Single layers: electron affinity, mean nearest-neighbour distance and minimum direct gap

The following table gives the calculated electron affinity, mean nearest-neighbour distance and minimum direct gap for each of 8 single layers. All values were obtained with r2SCAN+rVV10 in the unnamed plane-wave code.

```
crystal  electron affinity (eV)  mean nearest-neighbour distance (Å)  minimum direct gap (eV)
Sc2CCl2                    5.00                               2.4312                      1.5
ZrSeS                      5.31                               2.6066                      1.0
Tl2O                       3.90                               2.5229                      1.2
ZnPb2O3                    2.03                               2.1461                      2.4
PbSeO3                     1.86                               1.8186                      4.5
ZrSnS4                     6.28                               2.5567                      1.3
TiGeO3                     4.09                               1.9128                      2.3
BAs                        4.13                               1.9419                      1.0
```

A larger mean nearest-neighbour distance is generally accompanied by a larger electron affinity in this table. Consider, as a counterexample, Tl2O and BAs. The mean nearest-neighbour distance is 2.5229 Å for Tl2O and 1.9419 Å for BAs, whereas the electron affinity is 3.90 eV and 4.13 eV, so the electron affinity of Tl2O is smaller despite its larger mean nearest-neighbour distance. Among these crystals, ZrSeS has the largest mean nearest-neighbour distance and PbSeO3 the smallest.